# Longitudinal speed of sound, elastic constant C44 and maximum zone-centre phonon frequency without LO shift for crystals of space group P-3m1

For 7 crystals of space group P-3m1 I ran CHGNet 0.3.0 calculations in the chgnet package. The table shows the resulting longitudinal speed of sound, elastic constant C44 and maximum zone-centre phonon frequency without LO shift.

```
crystal	longitudinal speed of sound (km/s)	C44 (GPa)	max. phonon at Γ, no LO shift (cm⁻¹)
MnNi2O3	5.2	52	381.9
La2O3	4.6	35	411.0
Gd2O3	5.0	59	449.8
Li2SnO2	5.2	51	517.0
Sr2MnPbO6	3.5	2	578.4
CsScMo2O8	3.1	8	932.0
W2MoO9	7.3	149	966.8
```

Of all the entries, W2MoO9 comes out with the highest longitudinal speed of sound (7.3 km/s), while the lowest longitudinal speed of sound belongs to CsScMo2O8 (3.1 km/s). In general, the longitudinal speed of sound and the elastic constant C44 go up together here. Where the longitudinal speed of sound is higher, the elastic constant C44 tends to be higher too. I'd point to Li2SnO2 and Gd2O3 as one exception. The longitudinal speed of sound is 5.2 km/s for Li2SnO2 and 5.0 km/s for Gd2O3, while the elastic constant C44 is 51 GPa for Li2SnO2 and 59 GPa for Gd2O3, so the elastic constant C44 of Li2SnO2 is lower despite its higher longitudinal speed of sound.